The table gives calculated values of the minimum direct gaps for 9 crystals of space group P4/mmm. The calculations were done in VASP with G0W0@PBEsol. The crystal structures used here had been relaxed beforehand with a different method, PBEsol. It should be said that the mean atomic mass is taken from the formula and not from the calculations.

| crystal | minimum direct gap (eV) | mean atomic mass (u) |
|---|---|---|
| KTi2BiO6 | 3.672 | 44 |
| SrZrTeO2 | 2.591 | 68 |
| Sc2BiIO4 | 3.842 | 61 |
| BaHfAl2O6 | 4.179 | 47 |
| Na2CaOF2 | 4.664 | 23 |
| BaCaZr2O6 | 5.183 | 46 |
| MgZnO2 | 4.640 | 30 |
| BaHfSO2 | 3.552 | 76 |
| Sr2HfTiO6 | 4.292 | 50 |

When the crystals are compared, those with a larger minimum direct gap usually show a lower mean atomic mass, though there may be exceptions. Sr2HfTiO6 and KTi2BiO6 go against this tendency. Sr2HfTiO6 has the larger minimum direct gap of the two (4.292 eV against 3.672 eV), but its mean atomic mass (50 u) is higher than that of KTi2BiO6 (44 u). Of the crystals in the table, BaCaZr2O6 has the largest minimum direct gap, at 5.183 eV, and SrZrTeO2 has the smallest minimum direct gap, at 2.591 eV.